### Calculated ionisation energy and maximum atomic spin moment for films that contain cobalt

I calculated the ionisation energy and maximum atomic spin moment of 7 films that contain cobalt with PBE, using Quantum ESPRESSO, and the values are collected in the table below.

\begin{tabular}{lrrrr}
\hline
crystal & crystal structure & film & ionisation energy (eV) & max. spin moment of an atom (μB) \\
\hline
LiCoF4(010) & P2\_1/c & 9.6 Å & 7.8 & 2.918 \\
CoNiF4(010) & Cmmm & 13.3 Å & 5.9 & 2.651 \\
CoSe2(001) & Pa-3 & 5.8 Å & 4.9 & 0.881 \\
CoMoSi(110) & half-Heusler & 7.8 Å & 4.8 & 0.001 \\
SrCo2As2(101) & I4/mmm & 3.8 Å & 4.4 & 0.902 \\
SrCo2SeC(100) & I4mm & 7.2 Å & 3.8 & 0.001 \\
LaCoSi(100) & P4/nmm & 4.1 Å & 3.1 & 0.000 \\
\hline
\end{tabular}

I see a general trend: a larger maximum atomic spin moment usually comes with a higher ionisation energy. An exception I noticed is SrCo2As2(101): its maximum atomic spin moment of 0.902 μB is above the 0.881 μB of CoSe2(001), but its ionisation energy, 4.4 eV, is lower than the 4.9 eV I get for CoSe2(001). The ionisation energy ranges from 3.1 eV for LaCoSi(100) up to 7.8 eV for LiCoF4(010).